This table holds the gap between filled and empty levels and substitution energy of 9 point defects in crystals that contain chlorine. All values were computed in VASP at the r2SCAN+D3(BJ) level.

| crystal | crystal structure | defect | gap between filled and empty levels (eV) | substitution energy (eV) |
|---|---|---|---|---|
| CaCl2 | R-3m | Br-doped, cell of 48 atoms | 5.68 | 0.4 |
| ZrCl4 | P2/c | Br-doped, cell of 30 atoms | 3.66 | 0.4 |
| ZrI2Cl2 | P2/c | Br-doped, cell of 30 atoms | 2.40 | 0.4 |
| AlClO | Pmmn | N-doped, cell of 24 atoms | 1.57 | 5.5 |
| BeCl2 | Ibam | O-doped, cell of 30 atoms | 1.23 | 1.1 |
| CdCl2 | P-4m2 | Cu-doped, cell of 24 atoms | 0.78 | 2.2 |
| SbI3Cl8 | P-1 | Se-doped, cell of 36 atoms | 0.73 | 1.4 |
| Bi2BrClO2 | P4mm | Pb-doped, cell of 24 atoms | 0.13 | 1.2 |
| MgZnCl4 | P-4m2 | Li-doped, cell of 24 atoms | 0.00 | 3.2 |

On the whole, the substitution energy falls as the gap between filled and empty levels rises: where the gap between filled and empty levels is larger, the substitution energy tends to be lower. N-doped AlClO and Pb-doped Bi2BrClO2 go the other way. Although the gap between filled and empty levels of N-doped AlClO is larger (1.57 eV versus 0.13 eV), its substitution energy of 5.5 eV is higher than the 1.2 eV found for Pb-doped Bi2BrClO2. The gap between filled and empty levels ranges from 0.00 eV for Li-doped MgZnCl4 up to 5.68 eV for Br-doped CaCl2. The defects are neutral, and their energies are for atoms exchanged with the pure elements.